Below are calculated electron affinity, band gap and ionisation energy for 9 films with (10-10) faces. The calculations used PBE and ran in VASP 6.6.1.

```
crystal           crystal structure    film  electron affinity (eV)  band gap (eV)  ionisation energy (eV)
AlAuO2(10-10)              P6_3/mmc   7.6 Å                     4.6            0.2                     4.8
Si5SnC6(10-10)                 P31m   4.8 Å                     5.1            0.2                     5.3
AlInCu2O4(10-10)              P-3m1  10.8 Å                     4.6            0.4                     5.0
BP(10-10)                  wurtzite  13.8 Å                     4.5            0.5                     5.0
PbSnS2(10-10)                  R-3m   7.3 Å                     4.2            0.8                     5.0
Sc2GaN3(10-10)                P-3m1  10.9 Å                     3.3            1.1                     4.3
MgTe(10-10)                  P6_422  10.3 Å                     3.7            1.9                     5.6
ZnS(10-10)                 wurtzite  10.0 Å                     3.8            2.2                     6.0
CsCdBr3(10-10)             P6_3/mmc  13.7 Å                     2.8            3.1                     5.8
```

Crystals with a larger electron affinity mostly have a smaller band gap. The rule is not strict, though. The tendency does not hold for ZnS(10-10) and Sc2GaN3(10-10). With 3.8 eV against 3.3 eV, ZnS(10-10) has the larger electron affinity, but with 2.2 eV against 1.1 eV, its band gap is larger.